**Films with (110) faces: surface energy, ionisation energy and minimum direct gap**

The table below lists the surface energy, ionisation energy and minimum direct gap of 11 films with (110) faces, all calculated with PBE in the unnamed code.

| crystal | crystal structure | film | surface energy (J/m²) | ionisation energy (eV) | minimum direct gap (eV) |
|---|---|---|---|---|---|
| HfO2(110) | P4_2/mnm | 6.9 Å | 0.75 | 7.44 | 3.97 |
| ZnS(110) | zinc blende | 3.9 Å | 0.31 | 6.14 | 2.81 |
| AlN(110) | zinc blende | 13.9 Å | 2.22 | 5.61 | 2.79 |
| AlCuSe2(110) | I-42d | 4.0 Å | 0.28 | 5.83 | 2.55 |
| AlP(110) | zinc blende | 7.8 Å | 0.88 | 5.78 | 1.82 |
| AlAs(110) | zinc blende | 16.2 Å | 0.71 | 5.32 | 1.60 |
| BAs(110) | zinc blende | 10.2 Å | 1.46 | 5.15 | 1.59 |
| LiZnP(110) | half-Heusler | 14.2 Å | 0.59 | 4.12 | 1.34 |
| GaP(110) | zinc blende | 5.8 Å | 0.80 | 5.42 | 0.91 |
| Sc2AlN3(110) | I4/mmm | 6.6 Å | 1.00 | 3.61 | 0.87 |
| InAs(110) | zinc blende | 8.7 Å | 0.44 | 4.91 | 0.79 |

Knowing the surface energy of a crystal in this table does not say much about its ionisation energy. Looking at the surface energy, the two ends of the range are AlN(110) at 2.22 J/m² and AlCuSe2(110) at 0.28 J/m².